# Results for crystals of space group R3m that contain oxygen: band gap, volume per atom and maximum zone-centre phonon frequency without LO shift

The values in this table come from PBE+D3(BJ) calculations in VASP 6.6.1 and cover the band gap, volume per atom and maximum zone-centre phonon frequency without LO shift of 7 crystals of space group R3m that contain oxygen.

```
crystal   band gap (eV)  volume per atom (Å³)  max. phonon at Γ, no LO shift (cm⁻¹)
AlGaO3             1.93                 10.38                                   721
ScAlO3             2.76                 11.16                                   743
LiPO3              3.12                 15.31                                  1246
PdSO               0.58                 16.02                                   448
PtSO               1.14                 16.82                                   447
CeZrS2O2           1.11                 18.10                                   495
As2Te2O            0.00                 21.20                                   252
```

Crystals with a larger band gap mostly have a higher maximum zone-centre phonon frequency without LO shift as well. The tendency does not hold between PtSO and PdSO: the band gap is 1.14 eV for PtSO and 0.58 eV for PdSO, but the maximum zone-centre phonon frequency without LO shift is 447 cm⁻¹ for PtSO and 448 cm⁻¹ for PdSO, so PtSO has the lower maximum zone-centre phonon frequency without LO shift. LiPO3 has the largest band gap in the table, at 3.12 eV, and As2Te2O the smallest, at 0.00 eV. For the 3 crystals that contain sulfur, the mean band gap comes to 0.94 eV. The remaining crystals average 1.95 eV. Measured band gaps are usually larger than those from PBE+D3(BJ).